The values of mean nearest-neighbour distance, minimum direct gap and density shown here for 8 crystals of space group Pna2_1 that contain oxygen come from PBEsol calculations carried out in Quantum ESPRESSO. The mean atomic mass is not a calculated result. It follows directly from the chemical formula.

```
crystal	mean nearest-neighbour distance (Å)	minimum direct gap (eV)	density (g/cm³)	mean atomic mass (u)
GaCuO2	1.88	0.15	5.90	41.32
AlCuO2	1.82	0.62	4.66	30.63
SbO2	2.00	2.02	6.53	51.25
CdTiO3	1.97	2.41	6.31	41.65
NaGaO2	1.96	2.90	3.91	31.18
NbAsO4	1.86	2.91	4.89	38.64
LiGaO2	1.88	3.27	4.19	27.17
SiO2	1.62	5.71	2.21	20.03
```

On the whole, crystals with a larger mean nearest-neighbour distance also have a higher mean atomic mass, though the trend is not strict. This does not hold for NaGaO2 and GaCuO2. The mean nearest-neighbour distance of NaGaO2 is larger (1.96 Å against 1.88 Å), but its mean atomic mass of 31.18 u is lower than the 41.32 u of GaCuO2. In this set, SiO2 has the smallest mean nearest-neighbour distance, at 1.62 Å, and SbO2 the largest mean nearest-neighbour distance, at 2.00 Å.